The table below lists the refractive index, bulk modulus and mean nearest-neighbour distance of 10 crystals that contain lithium, all calculated with PBE in Quantum ESPRESSO.

| crystal | long-wavelength refractive index | bulk modulus (GPa) | mean nearest-neighbour distance (Å) |
|---|---|---|---|
| NaLi3I4 (Pm-3m) | 1.964 | 18.3 | 3.0876 |
| LiI (rock salt) | 2.031 | 19.8 | 3.0100 |
| LiBr (rock salt) | 1.848 | 25.9 | 2.7551 |
| Li4HCl3 (Pm-3m) | 1.762 | 31.5 | 2.5002 |
| Li3P (P6/mmm) | 2.269 | 29.1 | 2.4514 |
| Na3LiH4 (Pm-3m) | 1.811 | 25.1 | 2.3421 |
| LiAlC (P6_3/mmc) | 3.120 | 72.1 | 2.1965 |
| NaLi3H4 (Pmmm) | 1.955 | 31.6 | 2.0563 |
| Li2O (antifluorite) | 1.707 | 79.4 | 2.0035 |
| Li2TaNbO6 (R3) | 2.279 | 113.0 | 1.9402 |

The mean nearest-neighbour distance and the bulk modulus broadly run against each other here. Where the mean nearest-neighbour distance is larger, the bulk modulus is mostly lower. The tendency does not hold for Li4HCl3 and Na3LiH4. The mean nearest-neighbour distance of Li4HCl3 is larger, 2.5002 Å compared with 2.3421 Å, but its bulk modulus, 31.5 GPa, is higher than that of Na3LiH4, 25.1 GPa. Li2TaNbO6 has the highest bulk modulus in the table, at 113.0 GPa, and NaLi3I4 has the lowest bulk modulus, at 18.3 GPa. The mean bulk modulus is 25.0 GPa among the 3 crystals that contain sodium and 53.0 GPa among the rest.